Density of states near the Fermi level and lattice parameter a calculated for crystals of the Cu3Au type

This memo collects calculated density of states near the Fermi level and lattice parameter a for 9 crystals of the Cu3Au type. The calculations were run with TPSS in VASP. The mean atomic mass column follows from the chemical formula and does not depend on the calculations.

```
crystal  DOS within 0.2 eV of the Fermi level (states/eV per atom)  mean atomic mass (u)  a (Å)
FeNi3                                                         0.73                    58  3.503
Cu3Ag                                                         0.28                    75  3.722
VRh3                                                          0.59                    90  3.777
NiMo3                                                         0.82                    87  3.855
TiIr3                                                         0.69                   156  3.857
NbRu3                                                         1.12                    99  3.882
AgPt3                                                         0.90                   173  3.968
NbMo3                                                         1.55                    95  4.044
VAu3                                                          0.85                   160  4.085
```

The lattice parameter a and the density of states near the Fermi level mostly move in the same direction. A crystal with a larger lattice parameter a usually also has a higher density of states near the Fermi level. One exception: VRh3 has a larger lattice parameter a than FeNi3 (3.777 Å against 3.503 Å), while the density of states near the Fermi level of VRh3 is lower (0.59 states/eV per atom against 0.73 states/eV per atom). Of the crystals in the table, NbMo3 has the highest density of states near the Fermi level, at 1.55 states/eV per atom, and Cu3Ag has the lowest, at 0.28 states/eV per atom.